The table holds calculated band gap and formation energy of 10 crystals of space group Cmc2_1 that contain phosphorus. Method: PBE. Program: VASP 6.6.1. Unlike the other values, the mean atomic mass is fixed by the formula.

| crystal | mean atomic mass (u) | band gap (eV) | formation energy (eV/atom) |
|---|---|---|---|
| In3SbAsP | 95 | 0.00 | 0.008 |
| MoAsP | 67 | 0.00 | -0.407 |
| GaIn2P3 | 65 | 0.81 | -0.284 |
| Si2P2O | 27 | 1.50 | -0.797 |
| Ga3PN2 | 45 | 1.60 | -0.331 |
| Al3PN2 | 23 | 2.55 | -1.019 |
| Al3GaP2N2 | 30 | 0.23 | -0.701 |
| Al3As2P | 44 | 1.81 | -0.529 |
| Al3AsP2 | 36 | 1.88 | -0.577 |
| WP2 | 82 | 0.00 | -0.396 |

In3SbAsP has the highest formation energy in the table, 0.008 eV/atom. The lowest formation energy belongs to Al3PN2, with -1.019 eV/atom. Crystals with a higher formation energy mostly have a higher mean atomic mass as well. GaIn2P3 does not follow this. Its formation energy is higher than that of WP2, -0.284 eV/atom against -0.396 eV/atom. Yet its mean atomic mass is lower: 65 u against 82 u. A further exception follows. Ga3PN2 has a higher formation energy than MoAsP (-0.331 eV/atom against -0.407 eV/atom). Its mean atomic mass is lower (45 u against 67 u). The mean formation energy is -0.706 eV/atom for the 4 crystals that contain aluminium. It is -0.368 eV/atom for the rest.